For 17 crystals that contain magnesium, the table gives the band gaps as calculated with PBE+rVV10L in VASP. All crystal structures are relaxed beforehand with PBEsol. The mean atomic mass follows from the formula alone and is not a result of the calculations.

| crystal | structure | band gap (eV) | mean atomic mass (u) |
|---|---|---|---|
| KNaMgF4 | I4mm | 6.07 | 23.2 |
| MgZr2O5 | Cmcm | 4.41 | 35.8 |
| MgGeO3 | R-3 | 3.89 | 29.0 |
| Mg2As2O7 | C2/m | 3.38 | 28.2 |
| Mg3ZnO4 | R-3m | 3.29 | 25.3 |
| MgTiBi2O6 | R-3 | 2.46 | 58.6 |
| Mg4TeSe2S | Pm | 1.97 | 51.9 |
| Mg2TeS | P3m1 | 1.49 | 52.1 |
| MgCdSeS | R3m | 1.35 | 61.9 |
| Mg3ZnCd4Te8 | I-4m2 | 1.25 | 100.5 |
| MgZnCd2Te4 | P-42m | 1.19 | 103.1 |
| MgInS2I | P2/m | 1.01 | 66.0 |
| MgCd5Se3S3 | P3m1 | 0.74 | 76.6 |
| MgInSe2I | P2/m | 0.55 | 84.8 |
| LiMgSn | P6_3/mmc | 0.00 | 50.0 |
| MgSnN2 | R3m | 0.00 | 42.8 |
| MgInTe2I | P2/m | 0.00 | 104.2 |

Moving one element down its group gives the series MgInS2I 1.01 eV, MgInSe2I 0.55 eV, MgInTe2I 0.00 eV, and the band gap drops at each step. The data show a broad trend in which the band gap is smaller where the mean atomic mass is higher. Compared with LiMgSn, Mg3ZnCd4Te8 has a higher mean atomic mass (100.5 u against 50.0 u) but a larger band gap (1.25 eV against 0.00 eV), contrary to the trend.